# Calculated density of states near the Fermi level and distance to the site's neighbours of point defects in crystals that contain copper

The following table gives the calculated density of states near the Fermi level and distance to the site's neighbours of 18 point defects in crystals that contain copper. The calculations were carried out with PBE in GPAW.

```
crystal    crystal structure                                             defect  DOS within 0.4 eV of the Fermi level (states/eV per atom)  mean distance to neighbours (Å)
Cu3Sn               P6_3/mmc                         In-doped, cell of 24 atoms                                                       0.28                             2.78
CuAg2Sn                 Pmm2                                             25% Ga                                                       0.27                             2.85
Cu2BiSb                P-6m2     25% Cd, −2% biaxial strain in the (0001) plane                                                       0.36                             2.75
CuTe                       –                                     12.5% P, sheet                                                       0.41                             2.39
Al4CuIr                 I422                         Zn-doped, cell of 24 atoms                                                       0.41                             2.64
Ti2Al3Cu                  Cm                                           16.7% Zn                                                       0.78                             2.79
Be2Cu            cubic Laves                         Ni-doped, cell of 24 atoms                                                       0.19                             2.50
Al5CuIr                P-6m2                                             10% Au                                                       0.41                             2.90
Cu3Ag3Sn2               Pmm2                                           16.7% Au                                                       0.28                             2.93
Al2CuAg                 Pmm2                                             25% In                                                       0.33                             2.95
ZrCdCu2              Heusler                         Pd-doped, cell of 32 atoms                                                       0.44                             2.81
CuSi2P3                 P3m1                         Se-doped, cell of 24 atoms                                                       0.39                             2.55
TiCu4W                 F-43m                                             25% Ta                                                       1.08                             2.90
Cu3Pd             Cu3Au type                         Zn-doped, cell of 32 atoms                                                       0.32                             2.62
CaLiCu4                 Cmmm  16.7% Zr, +0.5% biaxial strain in the (100) plane                                                       0.46                             3.14
CuAu5Sn6                 R-3                                             20% Zn                                                       0.39                             2.84
BaZnCuAs2              I-4m2                                             20% Ni                                                       0.41                             2.35
CoCu                   P-3m1                                           16.7% Ag                                                       0.78                             2.69
```

Of all entries, the distance to the site's neighbours of CaLiCu4 with 16.7% Zr is the largest, with 3.14 Å. The distance to the site's neighbours of BaZnCuAs2 with 20% Ni is the smallest, with 2.35 Å. No clear relation between the density of states near the Fermi level and the distance to the site's neighbours can be discerned in this table. When the 3 crystals that contain silver are taken separately, their distances to the site's neighbours average 2.91 Å. The other crystals average 2.71 Å.